**Mean nearest-neighbour distance and density of crystals of space group P4/mmm**

Using CP2K 2026.2 at the PBE level, we obtained the mean nearest-neighbour distance and density of 10 crystals of space group P4/mmm, as listed below. The column of mean atomic masses follows from the composition alone and required no calculation.

| crystal | mean nearest-neighbour distance (Å) | mean atomic mass (u) | density (g/cm³) |
|---|---|---|---|
| ZrTiO4 | 2.1453 | 33.85 | 5.4 |
| ZrHfZn2O6 | 2.1742 | 49.65 | 6.0 |
| ScAlN2 | 2.1643 | 24.99 | 4.1 |
| Nb2CN | 2.2234 | 52.96 | 8.0 |
| Ca2ScNbO6 | 2.1251 | 31.40 | 3.9 |
| TaNb3Co12 | 2.5697 | 72.93 | 10.1 |
| K2SnPbI6 | 3.4097 | 116.55 | 3.8 |
| Rb2SnPbBr6 | 3.1993 | 97.63 | 3.9 |
| SrHfTi2O6 | 2.0775 | 45.78 | 6.4 |
| Ca3BN3 | 1.9139 | 24.72 | 2.7 |

Of all entries, K2SnPbI6 has the largest mean nearest-neighbour distance (3.4097 Å) and Ca3BN3 the smallest (1.9139 Å). Crystals with a larger mean nearest-neighbour distance tend to have a higher mean atomic mass as well. Exceptions do occur. ScAlN2 has a larger mean nearest-neighbour distance than SrHfTi2O6 (2.1643 Å against 2.0775 Å), yet its mean atomic mass is lower (24.99 u against 45.78 u).